Comparison of change in volume per atom, distance to the site's neighbours and density of states near the Fermi level across point defects in crystals that contain tellurium

This page collects the change in volume per atom, distance to the site's neighbours and density of states near the Fermi level of 8 point defects in crystals that contain tellurium, as calculated with PBE+D3(BJ) in VASP 6.6.1.

| crystal | crystal structure | defect | change in volume (%) | mean distance to neighbours (Å) | DOS within 0.4 eV of the Fermi level (states/eV per atom) |
|---|---|---|---|---|---|
| NbWTe2Se2 | P-6m2 | In-doped, cell of 24 atoms | 2.230 | 2.928 | 0.6 |
| ZrSnTeSe3 | P3m1 | Sb-doped, cell of 24 atoms | 0.466 | 2.780 | 0.2 |
| PtTe2 | CdI2 type | 16.7% Sb | −0.906 | 2.692 | 0.3 |
| PdTeSe | P3m1 | S-doped, cell of 36 atoms | −0.588 | 2.497 | 0.5 |
| NbTeSe | P-3m1 | S-doped, cell of 24 atoms | −0.366 | 2.434 | 0.7 |
| As2TeC2 | P-3m1 | S-doped, cell of 35 atoms | −1.207 | 2.400 | 0.2 |
| Ga3InTe4 | P3m1 | 6.25% P | −2.700 | 2.379 | 0.1 |
| Hf2TeSe3 | P-3m1 | 16.7% N | −9.744 | 2.156 | 0.4 |

Broadly speaking, crystals whose change in volume per atom is larger mostly have a larger distance to the site's neighbours too. This does not hold for S-doped NbTeSe and PtTe2 with 16.7% Sb. The change in volume per atom of S-doped NbTeSe is larger (−0.366 % against −0.906 %), but its distance to the site's neighbours of 2.434 Å is smaller than the 2.692 Å of PtTe2 with 16.7% Sb. In-doped NbWTe2Se2 has the largest distance to the site's neighbours in the table, at 2.928 Å, while Hf2TeSe3 with 16.7% N has the smallest distance to the site's neighbours, at 2.156 Å.